Calculated values of mean nearest-neighbour distance, density and density of states near the Fermi level for 17 crystals of space group C2 that contain germanium are collected in the table. The calculations used PBEsol in VASP 6.6.1. The column of mean atomic mass follows from the formula alone.

```
crystal     mean atomic mass (u)  mean nearest-neighbour distance (Å)  density (g/cm³)  DOS within 0.2 eV of the Fermi level (states/eV per atom)
Ta3Si2Ge4                     99                               2.6110            10.71                                                        0.4
Hf2Si3Ge                      86                               2.6388             8.83                                                        0.3
Ta3Si5Ge                      84                               2.5647             9.57                                                        0.3
ZrWSi2Ge2                     79                               2.5835             8.51                                                        0.3
ZrTaSi2Ge2                    79                               2.6258             8.24                                                        0.3
TaVSi2Ge2                     72                               2.5439             8.35                                                        0.5
TiTaSi2Ge2                    72                               2.5744             8.02                                                        0.3
HfTiSi2Ge2                    71                               2.6172             7.58                                                        0.3
TiTaSi3Ge                     64                               2.5546             7.39                                                        0.3
ZrNbSi2Ge2                    64                               2.6300             6.69                                                        0.3
NbNiSi2Ge2                    59                               2.5779             6.70                                                        0.7
TiNbSi2Ge2                    57                               2.5758             6.37                                                        0.3
Ti2SiGe3                      57                               2.5883             6.28                                                        0.4
TiNiSi2Ge2                    51                               2.5599             6.05                                                        0.6
TiNbSi3Ge                     50                               2.5537             5.69                                                        0.3
TiVSi3Ge                      43                               2.5076             5.23                                                        0.3
Ti2Si3Ge                      42                               2.5467             4.92                                                        0.4
```

A tendency is clear: where the mean atomic mass is higher, the density is mostly higher too. Against the trend, the density of Hf2Si3Ge (8.83 g/cm³) is lower than that of Ta3Si5Ge (9.57 g/cm³), even though the mean atomic mass of Hf2Si3Ge is higher, 86 u against 84 u.

Why is Hf2Si3Ge less dense than Ta3Si5Ge despite its heavier atoms? Its volume per atom is 16.10 Å³, against 14.57 Å³ for Ta3Si5Ge, and since density is mean atomic mass over volume per atom, this larger volume is the reason. On average, the density is 8.71 g/cm³ for the 6 crystals that contain tantalum and 6.62 g/cm³ for the others.